Computed substitution energy, distance to the site's neighbours and change in volume per atom of selected arsenic-doped crystals

The following 17 arsenic-doped crystals were calculated with MACE-MPA-0, using MACE 0.3.16. For each crystal the table shows the substitution energy, distance to the site's neighbours and change in volume per atom.

\begin{tabular}{lrrrrr}
\hline
crystal & crystal structure & defect & substitution energy (eV) & mean distance to neighbours (Å) & change in volume (\%) \\
\hline
SrTiO3 & I4/mcm & As-doped, cell of 40 atoms & 8.22 & 2.32 & 4.549 \\
HgS & P6\_3mc & As-doped, +0.75\% biaxial strain in the (0001) plane, cell of 32 atoms & 0.84 & 2.59 & 0.498 \\
Ca2ZrHfS6 & R3 & As-doped, cell of 30 atoms & 2.15 & 2.85 & 0.902 \\
Zn6SeS5 & P3m1 & As-doped, cell of 48 atoms & 1.95 & 2.39 & 0.845 \\
CdS & I-4m2 & As-doped, −0.5\% biaxial strain in the (001) plane, cell of 32 atoms & 1.45 & 2.59 & 0.911 \\
ZnHg2Te3 & Cm & As-doped, cell of 24 atoms & 0.71 & 2.60 & -2.144 \\
MgSiO3 & Pnma & As-doped, cell of 40 atoms & 10.84 & 2.33 & 7.545 \\
InP & rock salt & As-doped, cell of 54 atoms & -0.08 & 2.83 & 0.368 \\
TaGe2 & P6\_222 & As-doped, cell of 27 atoms & 0.17 & 2.81 & 0.125 \\
Li3P & P6\_3/mmc & As-doped, +2\% biaxial strain in the (0001) plane, cell of 72 atoms & 0.02 & 2.70 & 0.211 \\
NbSiC2 & P3m1 & As-doped, cell of 32 atoms & 1.30 & 2.28 & 3.716 \\
ZrSO & P4/nmm & As-doped, cell of 24 atoms & 1.89 & 2.94 & 0.676 \\
RuSi & P2\_13 & As-doped, cell of 32 atoms & 1.19 & 2.75 & 0.613 \\
Sc2S3 & Fddd & As-doped, cell of 40 atoms & 2.35 & 2.66 & 0.808 \\
SiSn & P3m1 & As-doped, cell of 24 atoms & -0.08 & 2.56 & -1.919 \\
Ge7Sn & P3m1 & As-doped, cell of 32 atoms & 0.07 & 2.54 & 0.154 \\
Si7Ge & R3m & As-doped, +1\% biaxial strain in the (0001) plane, cell of 32 atoms & 0.09 & 2.45 & -0.165 \\
\hline
\end{tabular}

- The change in volume per atom and the substitution energy tend to go together in this table: a larger change in volume per atom usually comes with a higher substitution energy.
- Compare As-doped InP with As-doped ZnHg2Te3. Although As-doped InP has the larger change in volume per atom (0.368 % versus -2.144 %), its substitution energy of -0.08 eV is lower than the 0.71 eV of As-doped ZnHg2Te3.
- The change in volume per atom ranges from -2.144 % for As-doped ZnHg2Te3 to 7.545 % for As-doped MgSiO3.

We treat only neutral defects, and the defect energies assume that atoms are exchanged with the pure elements.